## Band gaps across a set of crystals of space group P-4m2 that contain arsenic

Calculated with LDA in GPAW 26.7.0, the band gaps of 6 crystals of space group P-4m2 that contain arsenic are collected in the table below. Relaxation of the crystal structures had been done beforehand with PBE. Mean atomic masses in the table follow directly from the formulas and are not results of the calculations. Usually, LDA gives band gaps that are smaller than those measured.

```
crystal       mean atomic mass (u)  band gap (eV)
Al4Sb3As                        69          0.783
B4Sb3As                         60          0.725
GaAlAs2                         62          0.671
Ga2In4Sb3As3                    99          0.000
Ga4Sb3As                        90          0.000
In4Sb3As                       112          0.000
```

Taken over the whole table, a smaller band gap is mostly found together with a higher mean atomic mass. The tendency does not hold for Al4Sb3As and B4Sb3As. Of the two, Al4Sb3As has the higher mean atomic mass (69 u against 60 u), while its band gap is larger: 0.783 eV against 0.725 eV. For B4Sb3As 0.725 eV, Al4Sb3As 0.783 eV, Ga4Sb3As 0.000 eV, In4Sb3As 0.000 eV, which differ only in one element taken further down its group, the band gap shows no steady trend.